**Computed product of resistivity and mean free path, volume per atom and density for a set of crystals of space group Imm2**

Each of the 15 crystals of space group Imm2 in the table has its product of resistivity and mean free path, volume per atom and density from a calculation with PBEsol, run in VASP 6.6.1.

| crystal | resistivity × mean free path (×10⁻¹⁶ Ω m²) | volume per atom (Å³) | density (g/cm³) |
|---|---|---|---|
| TiTaSiC3 | 11.62 | 9.8 | 8.2 |
| WMoN2 | 6.04 | 9.9 | 12.9 |
| TiTaVC3 | 9.63 | 9.9 | 8.8 |
| NbMoN2 | 10.74 | 10.3 | 8.8 |
| TaNbCrC3 | 11.68 | 10.3 | 9.7 |
| TaNbWC3 | 7.58 | 10.7 | 12.7 |
| Fe3Ru | 4.79 | 10.8 | 10.3 |
| ZrHfTiN3 | 7.25 | 10.9 | 9.1 |
| PdRu3 | 6.49 | 13.6 | 12.5 |
| Ir3Ru | 4.56 | 13.9 | 20.2 |
| Zn3Ag | 9.17 | 14.6 | 8.6 |
| TaNbMo2 | 7.91 | 16.3 | 11.8 |
| Ti3In | 29.16 | 17.6 | 6.1 |
| YHf3 | 19.54 | 23.2 | 11.2 |
| Y3Hf | 14.40 | 28.0 | 6.6 |

There is a tendency for the product of resistivity and mean free path to be smaller in crystals whose density is higher. The tendency does not hold for YHf3 and Zn3Ag. The density of YHf3 is higher (11.2 g/cm³ against 8.6 g/cm³), but its product of resistivity and mean free path is larger (19.54 ×10⁻¹⁶ Ω m² against 9.17 ×10⁻¹⁶ Ω m²). TaNbWC3 and Fe3Ru also break the trend. The density of TaNbWC3 is higher (12.7 g/cm³ vs. 10.3 g/cm³), but its product of resistivity and mean free path is larger (7.58 ×10⁻¹⁶ Ω m² vs. 4.79 ×10⁻¹⁶ Ω m²).